## Computed work function, mean nearest-neighbour distance and density of states near the Fermi level of selected films that contain hafnium

Listed here are 8 films that contain hafnium with their work function, mean nearest-neighbour distance and density of states near the Fermi level. The values were calculated with PBEsol, using GPAW 26.7.0.

| crystal | crystal structure | film | work function (eV) | mean nearest-neighbour distance (Å) | DOS within 0.2 eV of the Fermi level (states/eV per atom) |
|---|---|---|---|---|---|
| HfTa2C3(001) | I4/mmm | 13.5 Å | 3.7 | 2.190 | 0.3 |
| ZrHfSiGe(100) | Pmn2_1 | 5.7 Å | 3.8 | 2.574 | 0.4 |
| ZrHf2C3(10-10) | P-3m1 | 11.3 Å | 3.9 | 2.212 | 0.5 |
| Hf3Si2(100) | P4/mbm | 14.0 Å | 3.9 | 2.605 | 0.8 |
| ZrHfC2(001) | – | 9 Å, Hf at the surface | 4.2 | 2.273 | 0.2 |
| HfRu(110) | CsCl type | 6.8 Å | 4.5 | 2.726 | 0.6 |
| HfNiGe2(100) | Pmn2_1 | 3.9 Å | 4.8 | 2.403 | 0.4 |
| HfVIr6(111) | – | 9 Å, V at the surface | 5.2 | 2.606 | 1.1 |

The mean nearest-neighbour distance is largest for HfRu(110) and smallest for HfTa2C3(001), the two values being 2.726 Å and 2.190 Å. A larger mean nearest-neighbour distance generally goes with a higher density of states near the Fermi level in this table, with some exceptions. Compared with ZrHf2C3(10-10), ZrHfSiGe(100) has the larger mean nearest-neighbour distance (2.574 Å against 2.212 Å) and yet the lower density of states near the Fermi level (0.4 states/eV per atom against 0.5 states/eV per atom).